Formation energy, volume per atom and maximum atomic spin moment of crystals that contain germanium

The table lists the formation energy, volume per atom and maximum atomic spin moment of 9 crystals that contain germanium, calculated with PBE in VASP.

| crystal | formation energy (eV/atom) | volume per atom (Å³) | max. spin moment of an atom (μB) |
|---|---|---|---|
| VCo4Ge2 (P4_2/mnm) | −0.05 | 12.82 | 1.6 |
| YNi4SiGe (Pnma) | −0.55 | 13.76 | 0.0 |
| BaFe9Ge2 (I4_1/amd) | 0.10 | 14.35 | 2.4 |
| Mn2Ir5GeP2 (Pbam) | −0.18 | 14.60 | 3.9 |
| FeSi3Ge (Pnma) | 0.14 | 15.32 | 0.3 |
| Ta4CoPt6Ge2 (Pbam) | −0.45 | 15.94 | 1.5 |
| LaNiRhGe2 (P4/nmm) | −0.83 | 17.95 | 0.0 |
| SrNi2AuGe (P4/nmm) | −0.32 | 18.66 | 0.0 |
| Ca2NiGe3 (Pnnm) | −0.50 | 20.64 | 0.0 |

Averaged over the 4 crystals that contain nickel, the maximum atomic spin moment is 0.0 μB. The other crystals average 1.9 μB. In general, where the formation energy is higher, the maximum atomic spin moment is larger too. The trend fails for FeSi3Ge against Mn2Ir5GeP2: FeSi3Ge leads in formation energy (0.14 eV/atom against −0.18 eV/atom), but its maximum atomic spin moment is smaller (0.3 μB against 3.9 μB).